## Results for crystals that contain tin: band gaps

This section turns to 10 crystals that contain tin, whose band gaps were computed with r2SCAN as implemented in VASP and are listed in the table that follows. The calculations start from crystal structures that had already been relaxed with PBEsol. Whereas the other quantities were calculated, the mean atomic mass is obtained directly from the formula of each crystal.

<table>
<tr><th>crystal</th><th>structure</th><th>mean atomic mass (u)</th><th>band gap (eV)</th></tr>
<tr><td>SiGe2SnO8</td><td>Immm</td><td>35.0</td><td>2.6</td></tr>
<tr><td>Zn2Sn3O8</td><td>C2/m</td><td>47.3</td><td>2.0</td></tr>
<tr><td>MgSnN2</td><td>Pna2_1</td><td>42.8</td><td>1.6</td></tr>
<tr><td>ZnSnP2</td><td>I-42d</td><td>61.5</td><td>1.3</td></tr>
<tr><td>TaFeSn2O6</td><td>Fm-3m</td><td>57.0</td><td>1.0</td></tr>
<tr><td>Si3Ge2Sn</td><td>P3m1</td><td>58.0</td><td>0.3</td></tr>
<tr><td>Ge5Sn4C</td><td>R3m</td><td>85.0</td><td>0.0</td></tr>
<tr><td>La2Sn5Pb</td><td>Pmmm</td><td>134.8</td><td>0.0</td></tr>
<tr><td>Fe3Sn</td><td>P6_3/mmc</td><td>71.6</td><td>0.0</td></tr>
<tr><td>TiSn2N2O</td><td>I4/mmm</td><td>54.9</td><td>0.0</td></tr>
</table>

Broadly speaking, the mean atomic mass falls as the band gap rises in this set, so that crystals with a larger band gap mostly show a lower mean atomic mass. An exception can be seen in ZnSnP2 compared with TiSn2N2O, since ZnSnP2 has a larger band gap (1.3 eV as opposed to 0.0 eV) but a higher mean atomic mass (61.5 u as opposed to 54.9 u). Averaging the band gap separately gives 1.4 eV for the 4 crystals that contain oxygen and 0.5 eV for the rest of the table.